Calculated mean nearest-neighbour distance and formation energy for crystals that contain zirconium

For this part of the report we calculated the mean nearest-neighbour distance and formation energy of 8 crystals that contain zirconium using PBEsol in VASP, and the results are collected in the table.

| crystal | structure | mean nearest-neighbour distance (Å) | formation energy (eV/atom) |
|---|---|---|---|
| ZrVNi4 | C2/m | 2.467 | -0.295 |
| ZrTi2WC4 | R-3m | 2.182 | -0.680 |
| ZrTaPd2Si4 | Pm | 2.510 | -0.475 |
| Zr3Hf3CN5 | P31m | 2.262 | -1.753 |
| ZrPtGe2 | Pmc2_1 | 2.604 | -0.550 |
| ZrTiV2N4 | Pmm2 | 2.066 | -1.509 |
| MgZr3 | Pm-3n | 2.881 | 0.094 |
| ZrH2 | I4/mmm | 2.065 | -0.673 |

Most of the time, the crystals whose formation energy is higher are also the ones whose mean nearest-neighbour distance is larger. ZrH2 and Zr3Hf3CN5 depart from this pattern. The formation energy is higher for ZrH2 (-0.673 eV/atom) than for Zr3Hf3CN5 (-1.753 eV/atom), yet the mean nearest-neighbour distance of ZrH2, at 2.065 Å, is smaller than the 2.262 Å found for Zr3Hf3CN5. Looking at the formation energy, the two ends are MgZr3 (0.094 eV/atom) and Zr3Hf3CN5 (-1.753 eV/atom).

One limitation is that calculations like this say nothing about whether each crystal can be made. Some are so far only on paper.